Calculated with PBE in VASP, the defect formation energy, density of states near the Fermi level, outward shift of the neighbours and maximum shift of a host atom of 18 tantalum vacancies are summarized in the following table.

\begin{tabular}{lrrrrrr}
\hline
crystal & crystal structure & defect & defect formation energy (eV) & DOS within 0.4 eV of the Fermi level (states/eV per atom) & mean outward shift of neighbours (Å) & max. shift of a host atom (Å) \\
\hline
Ti2TaNbSi4 & Pmmm & Ta vacancy, cell of 31 atoms & 1.46 & 0.600 & -0.119 & 0.3 \\
TaNb3 & Fm-3m & Ta vacancy, cell of 31 atoms & 2.40 & 1.256 & -0.148 & 0.1 \\
TaW & Cmmm & Ta vacancy, cell of 31 atoms & 3.46 & 0.744 & -0.080 & 0.1 \\
TaC & I4/mmm & Ta vacancy, −1.6\% biaxial strain in the (001) plane, cell of 31 atoms & 2.51 & 0.308 & 0.005 & 0.1 \\
Ta2W & P4/mmm & Ta vacancy (next to 8 W), cell of 23 atoms & 4.82 & 1.045 & -0.035 & 0.0 \\
TaWSi4 & C2/m & Ta vacancy, cell of 35 atoms & 4.08 & 0.291 & -0.064 & 0.1 \\
Ta3NbSiC3 & Immm & Ta vacancy (next to 5 C and 1 Si), cell of 31 atoms & 1.00 & 0.384 & -0.444 & 2.3 \\
Ta2NbC3 & Immm & Ta vacancy, cell of 29 atoms & 3.86 & 0.272 & 0.049 & 0.1 \\
TaNbN2 & Pmm2 & Ta vacancy, cell of 31 atoms & 3.41 & 0.238 & 0.114 & 0.1 \\
Ta3Al5 & P4/mmm & Ta vacancy (site 3 of 3), cell of 31 atoms & 0.22 & 0.385 & -0.053 & 0.1 \\
TiTa2C3 & P-3m1 & Ta vacancy, cell of 23 atoms & 5.20 & 0.264 & 0.047 & 0.1 \\
TaSiSnC & Pmm2 & Ta vacancy, cell of 31 atoms & 0.75 & 0.509 & 0.136 & 0.4 \\
TiTaSi2 & Immm & Ta vacancy, +1\% biaxial strain in the (010) plane, cell of 31 atoms & 1.80 & 0.564 & -0.013 & 0.1 \\
Ta3VO8 & Cmmm & Ta vacancy (site 2 of 2), cell of 23 atoms & 2.90 & 0.232 & 0.220 & 0.3 \\
TaAl3 & I4/mmm & Ta vacancy, cell of 35 atoms & 1.81 & 0.237 & -0.033 & 0.1 \\
ZrTaC2 & P4/mmm & Ta vacancy, cell of 31 atoms & 5.63 & 0.236 & 0.118 & 0.2 \\
Ta3NbC4 & R-3m & Ta vacancy (site 1 of 2), cell of 31 atoms & 4.31 & 0.322 & 0.045 & 0.1 \\
TiTaAl3Ag & Amm2 & Ta vacancy, cell of 35 atoms & 0.80 & 0.525 & -0.055 & 0.1 \\
\hline
\end{tabular}

The outward shift of the neighbours ranges from -0.444 Å for the Ta vacancy in Ta3NbSiC3 to 0.220 Å for the Ta vacancy in Ta3VO8. There is a clear tendency for the density of states near the Fermi level to be lower in crystals whose outward shift of the neighbours is larger.

One departure from this trend involves the Ta vacancy in TaSiSnC and the Ta vacancy in TaAl3: although the outward shift of the neighbours of the Ta vacancy in TaSiSnC is larger (0.136 Å versus -0.033 Å), its density of states near the Fermi level, 0.509 states/eV per atom, is higher than that of the Ta vacancy in TaAl3, 0.237 states/eV per atom. Nor does the tendency hold for the Ta vacancy in Ta2W and the Ta vacancy in Ta3NbSiC3. Here the outward shift of the neighbours of the Ta vacancy in Ta2W, -0.035 Å, is larger than the -0.444 Å of the Ta vacancy in Ta3NbSiC3, but the corresponding density of states near the Fermi level values are 1.045 states/eV per atom and 0.384 states/eV per atom, so the density of states near the Fermi level of the Ta vacancy in Ta2W is higher.